This table contains 10 crystals of space group F-43m that contain oxygen. Their Young's modulus and lattice parameter a were computed with PBE in CP2K 2026.2.

\begin{tabular}{lrr}
\hline
crystal & Young's modulus (GPa) & a (Å) \\
\hline
SiPbO4 & 25.0 & 8.442 \\
TiCO4 & 94.9 & 7.370 \\
SiCO4 & 178.9 & 6.892 \\
SiGeO4 & 109.2 & 7.726 \\
BaSrZrTiO6 & 235.2 & 8.209 \\
GeSnO4 & 50.7 & 8.467 \\
ZrSiO4 & 55.8 & 8.298 \\
HfSiO4 & 61.8 & 8.214 \\
TiGeO4 & 58.7 & 8.230 \\
BaSrHfTiO6 & 254.2 & 8.154 \\
\hline
\end{tabular}

Among the crystals listed, BaSrHfTiO6 has the highest Young's modulus, at 254.2 GPa, and SiPbO4 the lowest, at 25.0 GPa. A general tendency is observed for the Young's modulus to fall as the lattice parameter a rises. An exception is formed by BaSrZrTiO6 and TiCO4: BaSrZrTiO6 has the larger lattice parameter a (8.209 Å against 7.370 Å), yet its Young's modulus is higher (235.2 GPa against 94.9 GPa). The 4 crystals that contain titanium have a mean Young's modulus of 160.8 GPa, against 80.2 GPa for the remaining ones. BaSrZrTiO6 and TiGeO4 have nearly the same lattice parameter a (8.209 Å and 8.230 Å), but clearly different values of Young's modulus (235.2 GPa and 58.7 GPa).